# Minimum direct gap, electron affinity and ionisation energy for a set of films that contain tin

Set out below are the minimum direct gap, electron affinity and ionisation energy of 9 films that contain tin. Every value was calculated with VASP, using PBEsol.

```
crystal          crystal structure                    film  minimum direct gap (eV)  electron affinity (eV)  ionisation energy (eV)
SrAlSnH(11-20)                P3m1                   4.5 Å                     0.91                    3.53                   3.778
SrCdSnH2(11-20)               P3m1                   7.1 Å                     0.70                    3.74                   4.415
Sn2PbO3(010)                P2_1/m                   7.9 Å                     1.46                    3.52                   4.462
SiGe2Sn(110)                 I-42d         6.2 Å, H-capped                     1.38                    3.40                   4.662
Si3Sn(11-20)                   R3m         6.1 Å, H-capped                     1.37                    3.42                   4.789
Sr2SnO4(110)                  Cmce                  10.4 Å                     2.35                    2.91                   5.129
Ge3Sn2O10(001)                   –  7 Å, Sn at the surface                     0.17                    5.52                   5.689
MgTi2SnO6(0001)                  –  9 Å, Sn at the surface                     3.05                    3.00                   5.845
HfSnO4(110)                 I4_1md                   7.2 Å                     2.30                    5.48                   7.778
```

Of the crystals in the table, MgTi2SnO6(0001) has the largest minimum direct gap, at 3.05 eV, and Ge3Sn2O10(001) the smallest, at 0.17 eV. On the whole, crystals with a larger electron affinity have a smaller minimum direct gap, though the tendency is not without exceptions. Compare HfSnO4(110) with Si3Sn(11-20). With 5.48 eV against 3.42 eV, HfSnO4(110) has a larger electron affinity, yet its minimum direct gap of 2.30 eV is larger than the 1.37 eV of Si3Sn(11-20). Those crystals that contain oxygen, 5 in number, average 1.87 eV in minimum direct gap, whereas the rest average 1.09 eV. Although the electron affinity of Ge3Sn2O10(001), 5.52 eV, is close to that of HfSnO4(110), 5.48 eV, their minimum direct gaps differ markedly, at 0.17 eV and 2.30 eV.